The table below lists 9 crystals of space group Imma with their formation energy and volume per atom. All of these values come from PBEsol calculations run in GPAW.

| crystal | formation energy (eV/atom) | volume per atom (Å³) |
|---|---|---|
| HfTiSe4 | -1.202 | 22.895 |
| ZrHfC2 | -0.971 | 12.495 |
| Tl2BrCl | -0.912 | 33.300 |
| TiSnS4 | -0.835 | 21.148 |
| TiSnSe4 | -0.686 | 24.084 |
| TiSnTe4 | -0.368 | 29.416 |
| MgZnNi | -0.272 | 14.030 |
| CdCuAg | 0.049 | 16.380 |
| AlCuAg | 0.061 | 15.269 |

The volume per atom spans from 12.495 Å³ for ZrHfC2 up to 33.300 Å³ for Tl2BrCl. Knowing the volume per atom of a crystal here doesn't let you guess its formation energy. There is no clear pattern between them. The volume per atom increases steadily in TiSnS4 21.148 Å³, TiSnSe4 24.084 Å³, TiSnTe4 29.416 Å³, where one element steps down its group in the periodic table. Averaged over the 4 crystals that contain titanium, the volume per atom is 24.386 Å³. Over the remaining crystals it is 18.295 Å³.